Gathered in the table are 8 crystals of space group C2, together with their Young's modulus, volume per atom and bulk modulus as calculated with UPET using PET-OMat-S.

| crystal | Young's modulus (GPa) | volume per atom (Å³) | bulk modulus (GPa) |
|---|---|---|---|
| Sc4AlInN6 | 307.6 | 11.30 | 194.10 |
| Ta2NbSi3Ge3 | 269.8 | 15.58 | 165.32 |
| Pd5Pt3W4 | 262.6 | 15.27 | 240.90 |
| Al2GaIn2P5 | 102.4 | 22.87 | 71.61 |
| Al2Ga2P3Cl3 | 69.3 | 20.76 | 54.02 |
| HfAg2WO6 | 43.4 | 16.88 | 58.96 |
| Ag2HgSnSe2S2 | 38.6 | 27.16 | 44.99 |
| HfSiGe2O8 | 34.3 | 17.93 | 9.61 |

The largest volume per atom in the set belongs to Ag2HgSnSe2S2 (27.16 Å³), and the smallest to Sc4AlInN6 (11.30 Å³). In most of these crystals a higher bulk modulus is matched by a smaller volume per atom, although this holds as a tendency rather than a rule. One pair that goes against it is Al2GaIn2P5 and HfSiGe2O8. Although Al2GaIn2P5 has the higher bulk modulus, 71.61 GPa compared with 9.61 GPa, its volume per atom of 22.87 Å³ is larger than the 17.93 Å³ of HfSiGe2O8.